Calculated band gaps for crystals that contain aluminium

This file holds band gaps for 19 crystals that contain aluminium. The values come from MS2 calculations run in VASP 6.6.1. Structure relaxation was done with r2SCAN prior to the calculations listed here. Note on mean atomic mass: it is derived from the formula alone.

| crystal | structure | band gap (eV) | mean atomic mass (u) |
|---|---|---|---|
| Al2O3 | C2/m | 5.122 | 20.39 |
| ZnAlGaS4 | I-4 | 3.487 | 41.48 |
| Al2BiSe4 | P4/nnc | 2.505 | 82.69 |
| Al4AsP3 | Cm | 1.836 | 34.47 |
| AlGa2As2P | Cm | 1.718 | 57.87 |
| Al4InSb5 | Cm | 1.338 | 83.15 |
| Al2BAsP2 | I-4m2 | 1.198 | 33.61 |
| AlGa2SbAs2 | Cm | 0.958 | 73.01 |
| AlGaIn2N4 | Ama2 | 0.861 | 47.80 |
| AlGa2Sb3 | Pm | 0.631 | 88.62 |
| YScAlN3 | C2/m | 0.602 | 33.81 |
| AlGaIn2Sb4 | P-4m2 | 0.345 | 101.67 |
| Al6As4PN | Pm | 0.250 | 42.21 |
| Al3Ga3As2N4 | Pmm2 | 0.000 | 41.33 |
| Ti3Nb3Al2C4 | P3m1 | 0.000 | 43.69 |
| AlIn2PN2 | Cm | 0.000 | 52.60 |
| AlIr | P2_13 | 0.000 | 109.60 |
| Al4NiPt2Ru | Cmmm | 0.000 | 82.23 |
| Nb2AlCN2 | I4mm | 0.000 | 42.14 |

Knowing the mean atomic mass of a crystal here does not help predict its band gap.